**Computed elastic constant C12, transverse speed of sound and Young's modulus of some crystals that contain mercury**

Using MACE, the elastic constant C12, transverse speed of sound and Young's modulus of 11 crystals that contain mercury were calculated with MACE-MPA-0. The results are set out in the table below. Calculations of this kind do not show whether all of these crystals can actually be made, and some of them exist only on paper.

```
crystal               structure  C12 (GPa)  transverse speed of sound (km/s)  Young's modulus (GPa)
HgPb2B2O6                  R-3m      124.5                             1.083                     27
NiHgF3         cubic perovskite       79.6                             2.193                    100
Mg2Zn2HgO5                  R3m       77.6                             2.408                     90
Hg2SeS                     R-3m       47.8                             1.411                     50
MgZn2HgS4                  P3m1       44.9                             2.195                     57
Zn5HgTeS5                  P3m1       43.6                             1.956                     52
ZnHg2S3                    P3m1       37.7                             1.674                     48
Cd4HgSe2S3                  R3m       35.6                             1.558                     36
Mg8Hg4TeSe4S7              P3m1       35.0                             1.819                     39
MgHgTe2                    P3m1       29.5                             1.540                     35
CdHgTeS                   P-4m2       20.2                             1.449                     35
```

The transverse speed of sound ranges from 1.083 km/s for HgPb2B2O6 to 2.408 km/s for Mg2Zn2HgO5. On the whole, the Young's modulus is higher where the transverse speed of sound is higher, though the tendency is not without exceptions. Compare Cd4HgSe2S3 with Hg2SeS. The transverse speed of sound of Cd4HgSe2S3 is 1.558 km/s, that of Hg2SeS 1.411 km/s, and yet the Young's modulus of Cd4HgSe2S3 (36 GPa) is lower than that of Hg2SeS (50 GPa). Among the crystals listed, 4 contain zinc. Their transverse speed of sound averages 2.058 km/s, compared with 1.579 km/s for the others.